**Density, Young's modulus and volume per atom for crystals that contain iridium**

Listed: density, Young's modulus and volume per atom of 15 crystals that contain iridium. All values were calculated with PET-OMat-S in UPET 0.3.1.

```
crystal              density (g/cm³)  Young's modulus (GPa)  volume per atom (Å³)
CoIrRu (P3m1)                   14.8                    396                 13.20
Ir3WO8 (Immm)                   10.9                    252                 11.25
NiPd3Ir4Si5Ge3 (Pm)             10.4                    180                 15.02
PdIrSiGe (Pm)                   10.7                    181                 15.51
Al4CoNi2Ir (Pmmm)                8.0                    198                 12.42
Co2AgIr (P3m1)                  12.7                    187                 13.66
LaMn2Ir2As12 (C2/m)              8.2                    226                 18.22
CoIr3W2 (R-3m)                  18.8                    412                 14.74
IrRuSiGe (Pmn2_1)               11.2                    236                 14.60
ScIr2 (cubic Laves)             14.0                    251                 16.93
La2Ir2I (P6_3/mmc)               8.9                     60                 29.50
Hf4Ti3IrSi8 (Pm)                 8.3                    194                 15.89
Ir3RuSi8 (C2/m)                  8.0                    127                 15.61
NiIr7 (C2/m)                    20.6                    454                 14.15
Ir2RuWO8 (P2/m)                  9.9                    257                 11.17
```

Where the Young's modulus is higher, the density is mostly higher too. Ir2RuWO8 and Co2AgIr run against this. Ir2RuWO8 has the higher Young's modulus (257 GPa against 187 GPa), but its density, 9.9 g/cm³, is lower than the 12.7 g/cm³ of Co2AgIr.